For 9 crystals of three elements, I calculated the densities with PBE, using VASP. The values are collected below. For clarity, the mean atomic mass is derived from the formula and is not a calculated result.

| crystal | mean atomic mass (u) | density (g/cm³) |
|---|---|---|
| BaCu2As2 (C2/m) | 82.85 | 6.504 |
| MnRu2Ge (Heusler) | 82.43 | 10.138 |
| TaNb3P4 (Cmmm) | 72.95 | 7.444 |
| SiSn2C (Pmm2) | 69.38 | 5.399 |
| SrGaSi (Pmna) | 61.81 | 4.224 |
| YZrS2 (R-3m) | 61.06 | 5.233 |
| Al5Co2Ru3 (P2/m) | 55.60 | 7.187 |
| Co3NiSi8 (R-3m) | 38.35 | 4.936 |
| LiTi2S4 (spinel) | 32.99 | 2.925 |

Crystals with a higher mean atomic mass tend to have a higher density as well, although the trend is not strict. This does not hold for BaCu2As2 and TaNb3P4. Although the mean atomic mass of BaCu2As2 is higher (82.85 u compared with 72.95 u), its density is lower (6.504 g/cm³ compared with 7.444 g/cm³). The comparison is explained by the volumes per atom. Those of BaCu2As2 and TaNb3P4 are 21.2 Å³ and 16.3 Å³, respectively, so the greater room taken by the atoms of BaCu2As2 gives it the lower density even though they are heavier, density being mass per atom over volume per atom. The density ranges from 2.925 g/cm³ for LiTi2S4 to 10.138 g/cm³ for MnRu2Ge. BaCu2As2 and MnRu2Ge are practically equal in mean atomic mass (82.85 u, 82.43 u) yet differ clearly in density (6.504 g/cm³, 10.138 g/cm³).